Table of electron affinity, band gap and ionisation energy, films with (001) faces

Listed: electron affinity, band gap and ionisation energy of 8 films with (001) faces. All values were calculated with PBEsol in SIESTA 5.4.2. Prior to these calculations, all structures had been relaxed with PBE.

```
crystal       crystal structure             film  electron affinity (eV)  band gap (eV)  ionisation energy (eV)
ZnWO4(001)                 P2/c           10.0 Å                   4.408            3.1                    7.55
CaWO4(001)               I4_1/a            8.6 Å                   3.622            3.8                    7.46
SiO2(001)              P4_2/mnm            4.0 Å                   5.356            1.7                    7.09
Ge(001)                P4_32_12  3.6 Å, H-capped                   2.850            2.8                    5.66
CaMgH4(001)              P2_1/m           12.0 Å                   2.116            2.6                    4.72
CsGaS2(001)                C2/c            5.5 Å                   1.650            3.1                    4.71
In2MoO6(001)           P4_2/mnm           14.4 Å                   3.653            0.9                    4.52
ZrHfO4(001)                P2_1           10.6 Å                   0.984            3.1                    4.11
```

Where the electron affinity is larger, the ionisation energy is mostly higher too. Against the tendency, the ionisation energy of In2MoO6(001) is lower than that of Ge(001) (4.52 eV against 5.66 eV), although In2MoO6(001) has the larger electron affinity (3.653 eV against 2.850 eV).